## Calculated net spin moments per atom for a set of crystals with the rock-salt structure

The net spin moments per atom of 11 crystals with the rock-salt structure were determined by HSE06 calculations in VASP 6.6.1 and are presented below. All calculations were performed on structures previously relaxed at the PBEsol level. The mean atomic mass is not a computed quantity but follows directly from the chemical formula.

```json
[
  {"crystal": "TbTe", "net moment per atom (μB)": 3.10, "mean atomic mass (u)": 143.3},
  {"crystal": "GdN", "net moment per atom (μB)": 3.50, "mean atomic mass (u)": 85.6},
  {"crystal": "PrO", "net moment per atom (μB)": 1.30, "mean atomic mass (u)": 78.5},
  {"crystal": "MnSe", "net moment per atom (μB)": 2.49, "mean atomic mass (u)": 67.0},
  {"crystal": "GdS", "net moment per atom (μB)": 3.56, "mean atomic mass (u)": 94.7},
  {"crystal": "CoH", "net moment per atom (μB)": 0.77, "mean atomic mass (u)": 30.0},
  {"crystal": "MnO", "net moment per atom (μB)": 2.50, "mean atomic mass (u)": 35.5},
  {"crystal": "MnS", "net moment per atom (μB)": 2.48, "mean atomic mass (u)": 43.5},
  {"crystal": "TbSe", "net moment per atom (μB)": 3.03, "mean atomic mass (u)": 119.0},
  {"crystal": "CoO", "net moment per atom (μB)": 1.50, "mean atomic mass (u)": 37.5},
  {"crystal": "MnTe", "net moment per atom (μB)": 2.48, "mean atomic mass (u)": 91.3}
]
```

Of all entries, GdS shows the largest net spin moment per atom, 3.56 μB, whereas the net spin moment per atom of CoH, 0.77 μB, is the smallest. With some exceptions, the crystals with a higher mean atomic mass also show a larger net spin moment per atom. One departure from the trend concerns PrO and MnO: the mean atomic mass of PrO is higher (78.5 u versus 35.5 u), yet its net spin moment per atom (1.30 μB) is smaller than that of MnO (2.50 μB).